### Poisson's ratio, shear modulus, maximum zone-centre phonon frequency without LO shift and volume per atom for a set of crystals of three elements

The table below lists the Poisson's ratio, shear modulus, maximum zone-centre phonon frequency without LO shift and volume per atom of 10 crystals of three elements, which we calculate with PET-OMat-S+D3(BJ) in UPET.

| crystal | structure | Poisson's ratio | shear modulus (GPa) | max. phonon at Γ, no LO shift (cm⁻¹) | volume per atom (Å³) |
|---|---|---|---|---|---|
| In2TeSe | P-6m2 | 0.2992 | 12.02 | 210 | 32.354 |
| Al2AsP | Pmn2_1 | 0.2762 | 42.49 | 435 | 21.452 |
| ScSbSe3 | Pnma | 0.2770 | 27.25 | 254 | 23.280 |
| TaNb2P3 | Cm | 0.2556 | 119.25 | 425 | 15.566 |
| Al2AsP | Cm | 0.2776 | 42.48 | 435 | 21.453 |
| Sr3AsCl3 | Pm-3m | 0.2352 | 22.57 | 182 | 31.637 |
| HfNiSi | half-Heusler | 0.2537 | 97.57 | 318 | 15.552 |
| Cd3Br4Cl2 | P-1 | 0.2961 | 8.95 | 203 | 28.053 |
| Ga4Te3S | P3m1 | 0.2327 | 16.29 | 288 | 27.790 |
| HfSeS | P-3m1 | 0.2179 | 28.60 | 321 | 22.885 |

In most cases, a crystal with a higher shear modulus has a smaller volume per atom. Compared with Cd3Br4Cl2, In2TeSe has a higher shear modulus, 12.02 GPa against 8.95 GPa, but a volume per atom that is larger, 32.354 Å³ against 28.053 Å³.